In this exercise we look at 9 crystals of space group I4_1/amd. Their density of states near the Fermi level and volume per atom were calculated with LDA, using SIESTA, and are listed in the table.

| crystal | DOS within 0.2 eV of the Fermi level (states/eV per atom) | volume per atom (Å³) |
|---|---|---|
| Ge2Sn | 0.07 | 26.48 |
| AgSn | 0.34 | 20.44 |
| CaSi2 | 0.25 | 19.43 |
| Ge | 0.39 | 18.46 |
| ZrC2 | 0.56 | 16.13 |
| Si | 0.35 | 14.91 |
| LiAg | 0.30 | 14.71 |
| CuO2 | 1.07 | 10.36 |
| NiO2 | 0.62 | 9.66 |

CuO2 has the highest density of states near the Fermi level in the table, 1.07 states/eV per atom, and Ge2Sn the lowest, 0.07 states/eV per atom. On the whole, the density of states near the Fermi level is lower where the volume per atom is larger. Compare Ge with LiAg. The volume per atom of Ge is larger (18.46 Å³ against 14.71 Å³), while its density of states near the Fermi level is higher (0.39 states/eV per atom against 0.30 states/eV per atom). LDA usually gives volumes slightly smaller than measured, and so densities slightly too high.